Results for crystals of space group I-4m2: Young's modulus, lattice parameter a, elastic constant C33 and elastic constant C13

The table below contains 6 crystals of space group I-4m2, together with their Young's modulus, lattice parameter a, elastic constant C33 and elastic constant C13 as calculated in UPET 0.3.1 with PET-OMat-S+D3(BJ).

| crystal | Young's modulus (GPa) | a (Å) | C33 (GPa) | C13 (GPa) |
|---|---|---|---|---|
| ZnHg2Te3 | 40 | 4.508 | 53 | 36.7 |
| ZnHg2Se3 | 45 | 4.217 | 66 | 46.3 |
| Al2InAs2P | 89 | 4.051 | 98 | 55.2 |
| ZnHg2S3 | 52 | 4.021 | 79 | 54.6 |
| Al2GaSbP2 | 94 | 4.007 | 105 | 54.8 |
| In2BAs2P | 86 | 3.883 | 123 | 56.1 |

In most cases, the crystals with a higher elastic constant C13 are also those with a higher elastic constant C33. An exception is found in Al2InAs2P and Al2GaSbP2: although the elastic constant C13 of Al2InAs2P is higher (55.2 GPa against 54.8 GPa), its elastic constant C33 is lower than that of Al2GaSbP2 (98 GPa against 105 GPa). Among the crystals listed, 3 contain zinc. Their mean elastic constant C33 is 66 GPa, compared with 109 GPa for the rest. These calculations say nothing about whether each crystal can be made. Some of them exist only on paper.